### Crystals of three elements: volume per atom and minimum optical phonon frequency

This report covers 9 crystals of three elements. Their volume per atom and minimum optical phonon frequency were obtained from SevenNet-l3i5 calculations carried out with SevenNet.

```
crystal          structure  volume per atom (Å³)  min. optical phonon at Γ (cm⁻¹)
EuAl3Ga              I-4m2                 21.46                            −38.3
Mg2CuO3               Immm                  9.65                            159.9
CdFe5O8              F-43m                 11.93                            105.4
Mg3Al2O6               R3m                 10.77                             83.6
SiCO4                F-43m                 13.49                           −195.4
InAlN2              Pmn2_1                 13.13                            103.3
SnC2O6                C222                 12.57                           −182.5
CuPtW2                Pmm2                 14.89                             31.2
SrRuS3    cubic perovskite                 21.69                           −191.1
```

Crystals with a higher minimum optical phonon frequency tend to have a smaller volume per atom, though this is not a strict rule. Compare EuAl3Ga with SiCO4. Although EuAl3Ga has a higher minimum optical phonon frequency (−38.3 cm⁻¹ versus −195.4 cm⁻¹), its volume per atom is larger (21.46 Å³ versus 13.49 Å³). The mean volume per atom is 11.68 Å³ among the 5 crystals that contain oxygen and 17.79 Å³ among the rest. A word on the phonon table for those new to it: negative frequencies are how imaginary ones are written, and any structure that has them is not stable in this form.